## Computed elastic constant C44, volume per atom and elastic constant C12 in crystals that contain indium

For 12 crystals that contain indium, we collect here the elastic constant C44, volume per atom and elastic constant C12 as obtained from MACE-MPA-0+D3(BJ) calculations carried out in MACE 0.3.16.

```json
[
  {"crystal": "In4I3Cl", "structure": "P3m1", "C44 (GPa)": 6.82, "volume per atom (Å³)": 37.5, "C12 (GPa)": 4.1},
  {"crystal": "GaIn3Te2S2", "structure": "P3m1", "C44 (GPa)": 6.00, "volume per atom (Å³)": 29.6, "C12 (GPa)": 20.0},
  {"crystal": "Ga7InSe8", "structure": "P3m1", "C44 (GPa)": 12.27, "volume per atom (Å³)": 25.3, "C12 (GPa)": 26.2},
  {"crystal": "GaIn3Se2S2", "structure": "P3m1", "C44 (GPa)": 11.57, "volume per atom (Å³)": 27.2, "C12 (GPa)": 30.8},
  {"crystal": "In2CuAgS4", "structure": "P-4m2", "C44 (GPa)": 22.70, "volume per atom (Å³)": 22.7, "C12 (GPa)": 34.9},
  {"crystal": "In4Sb3P", "structure": "P-43m", "C44 (GPa)": 25.93, "volume per atom (Å³)": 32.3, "C12 (GPa)": 41.9},
  {"crystal": "Al2GaInN4", "structure": "P-4m2", "C44 (GPa)": 129.12, "volume per atom (Å³)": 11.8, "C12 (GPa)": 48.9},
  {"crystal": "LaIn2SbO6", "structure": "P-3m1", "C44 (GPa)": 56.29, "volume per atom (Å³)": 15.2, "C12 (GPa)": 99.1},
  {"crystal": "InO", "structure": "I4/mmm", "C44 (GPa)": 16.93, "volume per atom (Å³)": 18.6, "C12 (GPa)": 99.3},
  {"crystal": "YSc3InN5", "structure": "R3m", "C44 (GPa)": 115.97, "volume per atom (Å³)": 12.1, "C12 (GPa)": 108.6},
  {"crystal": "Ga2InBiO6", "structure": "R3", "C44 (GPa)": 57.27, "volume per atom (Å³)": 11.7, "C12 (GPa)": 138.8},
  {"crystal": "ScZnInO4", "structure": "R3m", "C44 (GPa)": 47.02, "volume per atom (Å³)": 12.8, "C12 (GPa)": 138.8}
]
```

The crystals Al2GaInN4 and Ga2InBiO6 have nearly the same volume per atom, 11.8 Å³ and 11.7 Å³, yet their elastic constants C12 differ clearly, at 48.9 GPa and 138.8 GPa. A larger volume per atom generally goes along with a lower elastic constant C12 in this set. Not every pair follows this pattern. Although In4Sb3P has a larger volume per atom than Ga7InSe8, 32.3 Å³ versus 25.3 Å³, its elastic constant C12 of 41.9 GPa is higher than that of Ga7InSe8, which is 26.2 GPa. InO and Al2GaInN4 form one more exception. The volume per atom is larger for InO (18.6 Å³) than for Al2GaInN4 (11.8 Å³), whereas the elastic constant C12 of InO is higher, with 99.3 GPa against 48.9 GPa for Al2GaInN4.